Computed band gaps across crystals that contain lutetium

For 18 crystals that contain lutetium, we calculated band gaps with HSEsol, using VASP. The results are given in the following table. These calculations start from structures that had previously been relaxed with PBEsol. The mean atomic mass listed in the table is not a calculated result. It follows directly from the chemical formula.

```
crystal            mean atomic mass (u)  band gap (eV)
Lu2HgS4 (spinel)                   97.0          1.165
CsLu2AsC (P4mm)                   114.0          1.261
Lu4MgHgS8 (F-43m)                  84.4          1.751
LuIn2BiO6 (P-3m1)                  71.0          2.111
Lu2InN3 (P-3m1)                    84.5          2.193
LuCuS2 (P3m1)                      75.7          2.262
Lu2MgS4 (spinel)                   71.8          2.820
LuV2BiO8 (I-4)                     51.2          3.494
LuGa2InO6 (P-3m1)                  52.5          3.513
Lu2GaInO6 (P-6m2)                  63.0          3.743
Lu2GaInO6 (R3)                     63.0          4.306
LuGaO3 (R3c)                       58.5          5.171
LuScO3 (P3m1)                      53.6          5.312
LuGaO3 (R-3)                       58.5          5.518
Lu3YO6 (R3)                        71.0          5.519
LuYSc2O6 (R3)                      45.0          6.007
LuScP2O8 (I-4m2)                   34.2          6.513
LuBO3 (R-3c)                       46.8          6.887
```

Of all entries, Lu2HgS4 shows the smallest band gap, 1.165 eV, and LuBO3 the largest, 6.887 eV. When the crystals are compared pairwise, the one with the larger band gap mostly has the lower mean atomic mass.

An exception is found in Lu3YO6 and LuV2BiO8. The band gap is 5.519 eV for Lu3YO6 and 3.494 eV for LuV2BiO8, so Lu3YO6 has the larger band gap, while its mean atomic mass, 71.0 u, is higher than that of LuV2BiO8, 51.2 u. The mean band gap is 1.909 eV for the crystals outside the group of 12 that contain oxygen, and 4.841 eV within that group.